Table of formation energy, lattice parameter a and density for crystals of space group R-3m that contain manganese

We calculated the formation energy, lattice parameter a and density of 9 crystals of space group R-3m that contain manganese with WC, using SIESTA 5.4.2, and collected the results in the table below.

```
crystal     formation energy (eV/atom)  a (Å)  density (g/cm³)
MgMn4O8                          −2.02  5.591             4.57
MnFeCo3Ni3                       −0.02  4.923             9.03
Zr2V3Mn                          −0.12  5.208             6.95
SrMn4O8                          −2.16  5.611             4.48
BaMn4O8                          −2.16  5.618             4.69
Mn4ZnO8                          −1.79  5.668             4.96
MnFeCo3Pd3                        0.05  5.245             9.92
MnFeCo3Pt3                       −0.08  5.290            14.06
CaMn4O8                          −2.15  5.605             4.26
```

The lattice parameter a is largest for Mn4ZnO8 (5.668 Å) and smallest for MnFeCo3Ni3 (4.923 Å). Crystals with a larger lattice parameter a tend to have a lower formation energy, though not in every case.

One exception is Mn4ZnO8 compared with SrMn4O8: Mn4ZnO8 has the larger lattice parameter a of the two (5.668 Å against 5.611 Å), yet its formation energy is higher (−1.79 eV/atom against −2.16 eV/atom). The series MnFeCo3Ni3 4.923 Å, MnFeCo3Pd3 5.245 Å, MnFeCo3Pt3 5.290 Å differs in one element only, taken further down the same group each time. The lattice parameter a goes up at each step.